Table of minimum direct gap, volume per atom and density for crystals that contain hafnium

Using CP2K with optB88-vdW, minimum direct gap, volume per atom and density were calculated for 8 crystals that contain hafnium. The table gives the results. Unlike the other columns, the mean atomic mass needs no calculation, only the formula.

```
crystal           minimum direct gap (eV)  mean atomic mass (u)  volume per atom (Å³)  density (g/cm³)
Hf2Se3S (P3m1)                      1.318                   104                  24.8             6.98
ZrHfS4 (P2/m)                       1.013                    66                  22.5             4.90
HfSiO4 (Cmmm)                       1.955                    45                  10.2             7.35
ZrHfGe2O8 (Pmmm)                    0.935                    45                  11.4             6.57
HfCl4 (C2/c)                        3.767                    64                  26.3             4.05
HfSi3O8 (C2/m)                      3.533                    33                   9.0             5.98
ZrHfSi2O8 (Pmmm)                    1.963                    38                  10.6             5.93
HfSnO4 (R-3m)                       2.616                    60                  11.2             8.95
```

The volume per atom ranges from 9.0 Å³ for HfSi3O8 to 26.3 Å³ for HfCl4. Broadly, where the volume per atom is larger, the mean atomic mass is higher too. Compare ZrHfGe2O8 with HfSnO4. The volume per atom of ZrHfGe2O8 is 11.4 Å³, that of HfSnO4 11.2 Å³, and yet the mean atomic mass of ZrHfGe2O8 (45 u) is lower than that of HfSnO4 (60 u). Mean volume per atom: 10.5 Å³ for the 5 crystals that contain oxygen, 24.5 Å³ for all others.